We calculated the band gap, density and volume per atom for 6 crystals of three elements with PBE+U in ABINIT, and the results are listed below.

\begin{tabular}{lrrr}
\hline
crystal & band gap (eV) & density (g/cm³) & volume per atom (Å³) \\
\hline
SrTiO3 (cubic perovskite) & 2.16 & 4.929 & 12.36 \\
BaTiO3 (cubic perovskite) & 2.02 & 5.856 & 13.23 \\
SnNF (half-Heusler) & 0.00 & 6.788 & 12.37 \\
PbTiO3 (cubic perovskite) & 2.04 & 7.962 & 12.64 \\
ZrNF (half-Heusler) & 3.17 & 5.846 & 11.76 \\
TiNF (half-Heusler) & 2.02 & 4.404 & 10.16 \\
\hline
\end{tabular}

The density runs from 4.404 g/cm³ for TiNF up to 7.962 g/cm³ for PbTiO3. There is a tendency here: a higher density usually goes along with a larger volume per atom. The trend is not followed by SnNF and BaTiO3. The density of SnNF is higher (6.788 g/cm³, against 5.856 g/cm³ for BaTiO3), while the volume per atom of SnNF, at 12.37 Å³, is smaller than the 13.23 Å³ of BaTiO3. A useful rule: density equals mean atomic mass over volume per atom. If the mass is in u and the volume in Å³, a factor of 1.6605 turns the result into g/cm³.